## Longitudinal speed of sound, Young's modulus and minimum optical phonon frequency across crystals that contain zinc

Each row is one of 8 crystals that contain zinc. The columns give longitudinal speed of sound, Young's modulus and minimum optical phonon frequency. Every value was calculated with PET-MAD-S 1.6+D3(BJ), using UPET 0.3.1.

| crystal | longitudinal speed of sound (km/s) | Young's modulus (GPa) | min. optical phonon at Γ (cm⁻¹) |
|---|---|---|---|
| ZnCdAsI (R3m) | 3.02 | 31 | 42.6 |
| ZnHgTeSe (R3m) | 3.20 | 46 | 28.4 |
| Zn2Cd3Se2S3 (R3m) | 4.15 | 53 | 27.1 |
| Zn2Cd2SeS3 (R3m) | 4.38 | 57 | 32.6 |
| Zn3HgTe2Se2 (Pmm2) | 3.63 | 60 | 26.0 |
| ZnInAsSe (R3m) | 4.09 | 66 | 48.9 |
| ZnO (wurtzite) | 5.95 | 110 | 90.1 |
| ZnGeN2 (R3m) | 6.86 | 228 | 133.1 |

The trend is positive. A higher longitudinal speed of sound usually comes with a higher Young's modulus. The trend fails for Zn2Cd3Se2S3 and Zn3HgTe2Se2. By longitudinal speed of sound, Zn2Cd3Se2S3 is ahead: 4.15 km/s against 3.63 km/s. By Young's modulus, the result is lower for Zn2Cd3Se2S3: 53 GPa against 60 GPa. No crystal here exceeds ZnGeN2 in longitudinal speed of sound, at 6.86 km/s. None falls below ZnCdAsI, at 3.02 km/s. Whether each crystal can be made is not shown here. Some are purely hypothetical.